For 10 crystals that contain oxygen, we calculated the Poisson's ratio and volume per atom with PBEsol, using the unnamed code. The results are collected in the table.

| crystal | structure | Poisson's ratio | volume per atom (Å³) |
|---|---|---|---|
| BaCaHf2O6 | P4/mmm | 0.27 | 13.9 |
| Ca3HgO4 | P4/mmm | 0.28 | 13.7 |
| SbO2 | C2/c | 0.22 | 12.8 |
| Sn2As2O7 | Fd-3m | 0.31 | 12.2 |
| Sc4Ga2Ge3O15 | Cc | 0.32 | 12.1 |
| FeH4Cl2O2 | C2/m | 0.33 | 11.9 |
| WO | Pm-3m | 0.34 | 11.5 |
| Hf2TiSiO8 | I-4m2 | 0.34 | 11.4 |
| Y2ZnNiO6 | R-3 | 0.36 | 10.6 |
| AlInO3 | R32 | 0.31 | 10.6 |

On the whole, the volume per atom falls as the Poisson's ratio rises: where the Poisson's ratio is higher, the volume per atom is mostly smaller. One exception is FeH4Cl2O2, whose Poisson's ratio of 0.33 is higher than the 0.31 of AlInO3, whilst its volume per atom, 11.9 Å³, is larger than 10.6 Å³.

Keep in mind that these results do not show whether every crystal here can actually be made, and some are known only from calculations.